The values in the table were not taken from experiment but calculated with RPBE in SIESTA: they gave the formation energy and minimum direct gap of 11 crystals that contain niobium.

| crystal | structure | formation energy (eV/atom) | minimum direct gap (eV) |
|---|---|---|---|
| Li2TaNbO6 | R3 | -2.57 | 3.458 |
| Ba2LaNbO6 | C2/m | -2.99 | 3.085 |
| Ba2NbAlO6 | Fm-3m | -2.87 | 2.883 |
| Na2TaNbO6 | R3 | -2.52 | 2.547 |
| TaNbAg2O6 | R3 | -1.87 | 2.248 |
| Na2TaNbO6 | P4/mmm | -2.57 | 1.892 |
| K2TaNbO6 | P4/mmm | -2.59 | 1.818 |
| TaNbTl6O8 | Amm2 | -1.62 | 1.368 |
| Cs2TaNbO6 | P4/mmm | -2.33 | 1.341 |
| Nb2O5 | I4/mmm | -2.49 | 0.936 |
| NbGaC2 | P6_3mc | 0.25 | 0.753 |

As a rule, though not without exceptions, the crystals with the larger minimum direct gap were those with the lower formation energy. Comparing Na2TaNbO6 (R3) with K2TaNbO6 gave a counterexample. The minimum direct gap of Na2TaNbO6 (R3), 2.547 eV, was larger than that of K2TaNbO6, 1.818 eV, whereas its formation energy, -2.52 eV/atom, was higher than the -2.59 eV/atom found for K2TaNbO6. The highest formation energy in the table belonged to NbGaC2, at 0.25 eV/atom, while Ba2LaNbO6 had the lowest formation energy, at -2.99 eV/atom.